With the unnamed code, the transverse speed of sound and mean nearest-neighbour distance were computed at the PBEsol level for 18 crystals of space group P31m, which are collected in the following table.

| crystal | transverse speed of sound (km/s) | mean nearest-neighbour distance (Å) |
|---|---|---|
| Li2Al3AgTe6 | 1.67 | 2.742 |
| LiAl3Ag2Te6 | 1.71 | 2.734 |
| Mg2ZnCd3Te6 | 1.64 | 2.731 |
| MgZn2Cd3Te6 | 1.69 | 2.704 |
| Zn5CdTe6 | 1.93 | 2.639 |
| SiGe6Sn5 | 2.49 | 2.539 |
| Cd5HgSeS5 | 1.75 | 2.532 |
| AlGa2In3As6 | 2.44 | 2.501 |
| Si2GeSn | 3.24 | 2.429 |
| AlGa2In3P6 | 3.01 | 2.407 |
| In6AsN5 | 2.59 | 2.193 |
| Sc6AsN5 | 3.05 | 2.120 |
| MgZn2Cd3O6 | 2.09 | 2.016 |
| Mg2Zn3CdO6 | 2.72 | 1.980 |
| AlGa2In3N6 | 3.41 | 1.969 |
| Mg3Si2GeP3N3 | 3.83 | 1.954 |
| AlGa5N6 | 4.38 | 1.923 |
| In5BN6 | 3.16 | 1.906 |

A tendency is seen for the transverse speed of sound to be lower where the mean nearest-neighbour distance is larger. One deviation is found for Si2GeSn and MgZn2Cd3O6. The mean nearest-neighbour distance is 2.429 Å for Si2GeSn and 2.016 Å for MgZn2Cd3O6, while the transverse speed of sound is 3.24 km/s and 2.09 km/s, so the transverse speed of sound of Si2GeSn is higher despite its larger mean nearest-neighbour distance. A similar mean nearest-neighbour distance does not imply a similar transverse speed of sound, as seen for AlGa5N6 (1.923 Å, 4.38 km/s) and In5BN6 (1.906 Å, 3.16 km/s). The highest transverse speed of sound in the table is found for AlGa5N6 (4.38 km/s), the lowest for Mg2ZnCd3Te6 (1.64 km/s).

These calculations give no indication of whether every crystal listed can be made. Some of the crystals exist only on paper.